### Values of band gap and electron affinity calculated for films with (11-20) faces

For 11 films with (11-20) faces, the band gap and electron affinity given below were calculated with RPBE in GPAW. Geometries come from a separate, earlier relaxation with PBE.

```json
[
  {"crystal": "Li2ClF(11-20)", "crystal structure": "P3m1", "film": "7.1 Å", "band gap (eV)": 5.65, "electron affinity (eV)": 1.6},
  {"crystal": "RbAsF6(11-20)", "crystal structure": "R-3", "film": "11.7 Å", "band gap (eV)": 5.08, "electron affinity (eV)": 4.1},
  {"crystal": "ZnBeSe2(11-20)", "crystal structure": "P3m1", "film": "3.9 Å", "band gap (eV)": 3.69, "electron affinity (eV)": 2.4},
  {"crystal": "Zn2SeS(11-20)", "crystal structure": "P3m1", "film": "3.9 Å", "band gap (eV)": 2.96, "electron affinity (eV)": 3.1},
  {"crystal": "MgCd2Te3(11-20)", "crystal structure": "P3m1", "film": "4.7 Å", "band gap (eV)": 2.46, "electron affinity (eV)": 3.0},
  {"crystal": "GaAlN2(11-20)", "crystal structure": "P3m1", "film": "9.5 Å", "band gap (eV)": 2.29, "electron affinity (eV)": 3.4},
  {"crystal": "SiGeSn2(11-20)", "crystal structure": "R3m", "film": "6.5 Å, H-capped", "band gap (eV)": 1.24, "electron affinity (eV)": 3.3},
  {"crystal": "HgCdSe2(11-20)", "crystal structure": "P3m1", "film": "8.8 Å", "band gap (eV)": 1.16, "electron affinity (eV)": 4.4},
  {"crystal": "Ge(11-20)", "crystal structure": "P6_3/mmc", "film": "16.2 Å, H-capped", "band gap (eV)": 0.63, "electron affinity (eV)": 3.5},
  {"crystal": "Ga2AsN(11-20)", "crystal structure": "P3m1", "film": "5.4 Å", "band gap (eV)": 0.58, "electron affinity (eV)": 4.4},
  {"crystal": "Si2GeC(11-20)", "crystal structure": "P3m1", "film": "8.7 Å", "band gap (eV)": 0.16, "electron affinity (eV)": 4.2}
]
```

The electron affinity broadly decreases as the band gap increases across the table. Compared with MgCd2Te3(11-20), RbAsF6(11-20) has a larger band gap (5.08 eV against 2.46 eV) but a larger electron affinity (4.1 eV against 3.0 eV), contrary to the trend. Averaged over the 3 crystals that contain germanium, the band gap is 0.68 eV, against 2.98 eV for the rest.